The outward shift of the neighbours and defect formation energy of point defects in crystals that contain copper

Calculations with PET-OMat-S in UPET 0.3.1 give the outward shift of the neighbours and defect formation energy of 19 point defects in crystals that contain copper, collected in the table.

| crystal | crystal structure | defect | mean outward shift of neighbours (Å) | defect formation energy (eV) |
|---|---|---|---|---|
| LuCu5 | F-43m | Cu vacancy (16-fold site), cell of 23 atoms | 0.02 | 0.9 |
| ZrTaCu | I4mm | Zr-on-Cu antisite, cell of 27 atoms | 0.06 | 1.1 |
| Al2CuO4 | Imma | Cu vacancy, cell of 27 atoms | 0.09 | 1.1 |
| Mg2CuAgSb2 | R3m | Sb-on-Ag antisite, cell of 24 atoms | 0.17 | 1.9 |
| Al8Cu3Pt | C222 | Al-on-Cu antisite (site 2 of 3), cell of 36 atoms | 0.08 | 0.6 |
| CuSe2 | Pnnm | Se-on-Cu antisite, cell of 24 atoms | 0.15 | 1.1 |
| Cu2Pt | I4/mmm | Pt-on-Cu antisite, cell of 27 atoms | 0.00 | −0.1 |
| Mg3Cu2As2Te | P4/mmm | Te vacancy, cell of 31 atoms | −0.24 | 2.0 |
| CrCuS2 | R3m | Cu-on-S antisite (4-fold site), cell of 28 atoms | 0.10 | 3.8 |
| SrCuP | P6_3/mmc | P vacancy, cell of 23 atoms | 0.14 | 3.6 |
| AlCuRu | Fmmm | Cu vacancy, cell of 23 atoms | −0.08 | 0.7 |
| Zr2CuSb3 | P-4m2 | Sb vacancy (8-fold site), cell of 23 atoms | 0.00 | 2.7 |
| InCu7O4 | P2/m | Cu vacancy (site 4 of 4), cell of 23 atoms | 0.06 | −0.1 |
| Cu2AuSn3 | P6_3/mmc | Au-on-Cu antisite, cell of 36 atoms | 0.09 | −0.3 |
| CuAgO | Cmme | Ag-on-Cu antisite, cell of 24 atoms | 0.23 | 0.6 |
| Hf2Al3Cu | Cm | Al vacancy (next to 2 Al and 1 Cu), cell of 35 atoms | −0.14 | 2.1 |
| SrCaCu2P2 | P-3m1 | Ca vacancy, cell of 23 atoms | −0.02 | 3.5 |
| Al4CuRh | I422 | Al-on-Cu antisite, cell of 24 atoms | 0.09 | 0.5 |
| CuAg7O4 | R-3m | Cu-on-Ag antisite (site 2 of 3), cell of 24 atoms | −0.25 | −0.2 |

The largest outward shift of the neighbours belongs to the Ag-on-Cu antisite in CuAgO (0.23 Å), the smallest to the Cu-on-Ag antisite in CuAg7O4 (−0.25 Å). Knowing the defect formation energy of a crystal in this table says little about its outward shift of the neighbours. Each defect is neutral. The reference for exchanged atoms is the corresponding pure element.